Mean nearest-neighbour distance and maximum zone-centre phonon frequency without LO shift across crystals that contain aluminium

Here are 14 crystals that contain aluminium. We calculated their mean nearest-neighbour distance and maximum zone-centre phonon frequency without LO shift with PBEsol, using the unnamed code.

\begin{tabular}{lrr}
\hline
crystal & mean nearest-neighbour distance (Å) & max. phonon at Γ, no LO shift (cm⁻¹) \\
\hline
Y3Mg2Al (P-3m1) & 3.172 & 241.60 \\
Al3Cd (P-6m2) & 2.846 & 304.70 \\
TiTa2Al (P4/mmm) & 2.796 & 299.07 \\
TaAlCuAg (P4mm) & 2.632 & 324.21 \\
AlWMo2 (P4\_2/mmc) & 2.535 & 357.38 \\
AlNiCu2 (F-43m) & 2.469 & 315.41 \\
AlGaCu2Te2Se2 (C2) & 2.451 & 324.78 \\
Al5SbAs3P (R3m) & 2.450 & 426.68 \\
NbAlC (P4/nmm) & 2.075 & 611.27 \\
Al2Ga4P3N3 (P3m1) & 2.063 & 696.48 \\
LuZr2AlO7 (Imma) & 2.061 & 891.09 \\
AlWC2 (P3m1) & 1.971 & 788.36 \\
LuScAl2O6 (P2\_1/c) & 1.848 & 800.38 \\
Al2GaB2N5 (R3m) & 1.696 & 1170.90 \\
\hline
\end{tabular}

The maximum zone-centre phonon frequency without LO shift runs from 241.60 cm⁻¹ for Y3Mg2Al up to 1170.90 cm⁻¹ for Al2GaB2N5. Put the maximum zone-centre phonon frequency without LO shift next to the mean nearest-neighbour distance. Mostly, when one goes up, the other goes down. The trend isn't perfect. Compare Al3Cd with TiTa2Al. Maximum zone-centre phonon frequency without LO shift: 304.70 cm⁻¹ and 299.07 cm⁻¹. Mean nearest-neighbour distance: 2.846 Å and 2.796 Å. So Al3Cd has the higher maximum zone-centre phonon frequency without LO shift, but its mean nearest-neighbour distance is larger. There are 3 crystals here that contain copper. On average their maximum zone-centre phonon frequency without LO shift is 321.47 cm⁻¹, against 598.90 cm⁻¹ for the remaining ones.